The table lists mean nearest-neighbour distance, density and Young's modulus for 8 crystals that contain lead, calculated with PET-MAD-S 1.6 in UPET.

```
crystal              mean nearest-neighbour distance (Å)  density (g/cm³)  Young's modulus (GPa)
PdSn2Pb2 (P2/c)                                    2.846             9.61                     40
Pd3Pb2As (R-3m)                                    2.743            11.54                     42
Pb3SeS2 (C2/m)                                     2.993             7.65                     66
CaPb3Se2S2 (P4/mmm)                                3.014             6.69                     73
Ca3PbF8 (Pm-3m)                                    2.398             4.59                     97
Zr10ZnCdPb6 (P-31m)                                2.916             9.58                    139
Si6Ge4SnPbC4 (Pm)                                  2.071             5.16                    140
Si3PbC4 (Cm)                                       1.930             5.77                    306
```

- In most cases a crystal with a higher density has a lower Young's modulus.
- Zr10ZnCdPb6 is an exception: its density is higher than that of CaPb3Se2S2 (9.58 g/cm³ against 6.69 g/cm³), yet its Young's modulus is higher (139 GPa against 73 GPa).
- The Young's modulus ranges from 40 GPa for PdSn2Pb2 to 306 GPa for Si3PbC4.